The table lists the change in volume per atom and distance to the site's neighbours of 9 point defects in crystals that contain selenium. All values were calculated with PET-OMAD-S+D3(BJ) in UPET 0.3.1.

| crystal | crystal structure | defect | change in volume (%) | mean distance to neighbours (Å) |
|---|---|---|---|---|
| Bi2Sb2Se3S3 | R3m | Cl-doped, cell of 30 atoms | 0.541 | 3.055 |
| La4Se3S3 | Pmc2_1 | 8.33% Cl | -0.024 | 2.985 |
| BiSe | P-3m1 | 16.7% Sb | -1.297 | 2.875 |
| Cd2SeS | R-3m | Cl-doped, cell of 28 atoms | 0.896 | 2.841 |
| W2Mo2Te5Se3 | Cm | 10% Sb | -0.494 | 2.744 |
| W2TeSe3 | P3m1 | 8.33% Sb | 1.181 | 2.718 |
| GaCuSe2 | I-42d | 25% Cl | -3.959 | 2.563 |
| W4Te3Se5 | Cm | Cl-doped, cell of 24 atoms | -0.306 | 2.452 |
| InCuSe2 | I-42d | Zn-doped, cell of 40 atoms | 0.827 | 2.433 |

The change in volume per atom ranges from -3.959 % for GaCuSe2 with 25% Cl to 1.181 % for W2TeSe3 with 8.33% Sb. No clear tendency connects the distance to the site's neighbours with the change in volume per atom in these crystals.